Table of transverse speed of sound and elastic constant C33 for crystals that contain antimony

The table below lists the transverse speed of sound and elastic constant C33 of 18 crystals that contain antimony, all calculated with LDA in VASP 6.6.1.

| crystal | structure | transverse speed of sound (km/s) | C33 (GPa) |
|---|---|---|---|
| Li2TaSbO6 | R3 | 4.00 | 299.8 |
| AlBSbN | R3m | 3.44 | 272.0 |
| B6Sb5As | P3m1 | 3.89 | 267.6 |
| GaBSbP | P3m1 | 3.63 | 247.2 |
| GaB2SbAs2 | P3m1 | 3.60 | 240.6 |
| CoAgSb2 | P-3m1 | 2.10 | 161.4 |
| Ga3SbAsP | P3m1 | 2.80 | 146.5 |
| AlGaSbAs | P3m1 | 2.70 | 135.3 |
| Al2GaSbAs2 | P3m1 | 2.82 | 133.5 |
| Al2SbAs | P3m1 | 2.84 | 132.1 |
| Al5SbAs2P2 | I-4m2 | 3.41 | 110.1 |
| Al4Sb2AsP | I-4 | 3.06 | 99.4 |
| Al3Sb2As | I-4m2 | 2.79 | 89.9 |
| In5SbAs2P2 | I-4m2 | 2.26 | 84.2 |
| In2SbP | P-4m2 | 2.15 | 77.8 |
| AlGaIn2Sb4 | P-4m2 | 2.17 | 74.2 |
| NaSbF4 | R-3m | 2.48 | 72.5 |
| InAlSb2 | P-4m2 | 2.23 | 72.3 |

Moving to entries with a higher elastic constant C33, one usually finds that the transverse speed of sound is higher as well. One deviation concerns CoAgSb2 and Al3Sb2As, where the elastic constant C33 is higher for CoAgSb2 (161.4 GPa, compared with 89.9 GPa for Al3Sb2As) but the transverse speed of sound of CoAgSb2 (2.10 km/s) is lower than that of Al3Sb2As (2.79 km/s).